The following 12 crystals of three elements were calculated with HSE06, using the unnamed code. For each crystal the table shows the density and formation energy.

```
crystal   structure  density (g/cm³)  formation energy (eV/atom)
ZrCoO3          R-3              5.7                      −2.688
Ti3Cu2W      P4/mmm              8.4                       0.031
GaCuSe2       I-42d              5.5                      −0.636
V6CoRh         Pm-3              7.7                      −0.245
Al2NiPt5     I4/mmm             15.9                      −0.855
Sn4Se7S         R3m              5.5                      −0.384
PdPtSi2      Pmc2_1             10.0                      −0.726
Al3CoNi2      P-3m1              6.2                      −0.571
ZrTaV4        F-43m              8.5                       0.009
V2Ir3Ru3       R-3m             15.2                      −0.375
NiSiGe       P4/mmm              6.2                      −0.253
NbV2C          Cmcm              7.4                      −0.525
```

The density and the formation energy do not appear to be related in any clear way for these crystals. Looking at the formation energy column, the largest value is 0.031 eV/atom for Ti3Cu2W and the smallest is −2.688 eV/atom for ZrCoO3.